**Calculated formation energy, mean nearest-neighbour distance and maximum zone-centre phonon frequency without LO shift of crystals of three elements**

All entries are calculated values: the formation energy, mean nearest-neighbour distance and maximum zone-centre phonon frequency without LO shift of 12 crystals of three elements, computed with PBE using GPAW 26.7.0.

| crystal | structure | formation energy (eV/atom) | mean nearest-neighbour distance (Å) | max. phonon at Γ, no LO shift (cm⁻¹) |
|---|---|---|---|---|
| SiGe2C3 | Cm | 0.4435 | 1.786 | 917.30 |
| YAgF4 | R-3m | -3.0382 | 2.294 | 415.51 |
| CuAuCl2 | P3m1 | -0.1685 | 2.318 | 283.44 |
| Al2SeS | Pmn2_1 | -0.7348 | 2.357 | 458.93 |
| Ru4SiGe3 | R3 | -0.3437 | 2.444 | 400.12 |
| Ca2HN | P-3m1 | -0.6930 | 2.479 | 738.31 |
| In2TlP3 | I-4m2 | -0.1116 | 2.588 | 303.25 |
| MgHg2Te3 | I-4m2 | -0.4146 | 2.847 | 244.80 |
| LiAg3Br4 | C2/m | -0.6823 | 2.860 | 186.71 |
| Cs4SnS4 | P-43m | -1.0016 | 2.929 | 307.64 |
| Li2LaGa | Heusler | -0.2660 | 2.993 | 318.48 |
| RbHgBr3 | cubic perovskite | -1.0619 | 3.059 | 134.37 |

The maximum zone-centre phonon frequency without LO shift ranges from 134.37 cm⁻¹ for RbHgBr3 to 917.30 cm⁻¹ for SiGe2C3. Maximum zone-centre phonon frequency without LO shift and mean nearest-neighbour distance are negatively correlated in this set: crystals whose maximum zone-centre phonon frequency without LO shift is higher mostly have a smaller mean nearest-neighbour distance. The trend does not hold for Ca2HN and CuAuCl2. Although the maximum zone-centre phonon frequency without LO shift of Ca2HN, 738.31 cm⁻¹, is higher than that of CuAuCl2, 283.44 cm⁻¹, the mean nearest-neighbour distance of Ca2HN (2.479 Å) is larger than that of CuAuCl2 (2.318 Å).